Calculated densities of states near the Fermi level are given here for 11 crystals of two elements. The method is WC, and the program is Quantum ESPRESSO 7.5. The crystal structures had been relaxed beforehand with PBEsol. No calculation enters the mean atomic mass. It is fixed by the composition.

\begin{tabular}{lrr}
\hline
crystal & mean atomic mass (u) & DOS within 0.2 eV of the Fermi level (states/eV per atom) \\
\hline
NbO2 (I4\_1/amd) & 41.6 & 0.246 \\
Cu5Pt (R-3m) & 85.5 & 0.428 \\
WMo5 (P2/m) & 110.6 & 0.587 \\
TaO2 (rutile) & 71.0 & 0.395 \\
Ta2Ni (I4/mcm) & 140.2 & 0.994 \\
CrB4 (Immm) & 19.0 & 0.101 \\
PdSi (Pnma) & 67.3 & 0.276 \\
NbW4 (R-3m) & 165.7 & 0.393 \\
AlB2 (P6/mmm) & 16.2 & 0.124 \\
V2N (I4\_1/amd) & 38.6 & 0.878 \\
FeB4 (Pnnm) & 19.8 & 0.329 \\
\hline
\end{tabular}

The density of states near the Fermi level is highest for Ta2Ni (0.994 states/eV per atom). It is lowest for CrB4 (0.101 states/eV per atom). The mean atomic mass and the density of states near the Fermi level tend to rise together in this table.

Compare NbW4 with V2N. The mean atomic mass of NbW4 is higher: 165.7 u against 38.6 u. The density of states near the Fermi level of NbW4 is lower: 0.393 states/eV per atom against 0.878 states/eV per atom. NbO2 and FeB4 form another exception. NbO2 has the higher mean atomic mass of the two, at 41.6 u against 19.8 u. Its density of states near the Fermi level, however, is lower than that of FeB4, at 0.246 states/eV per atom against 0.329 states/eV per atom.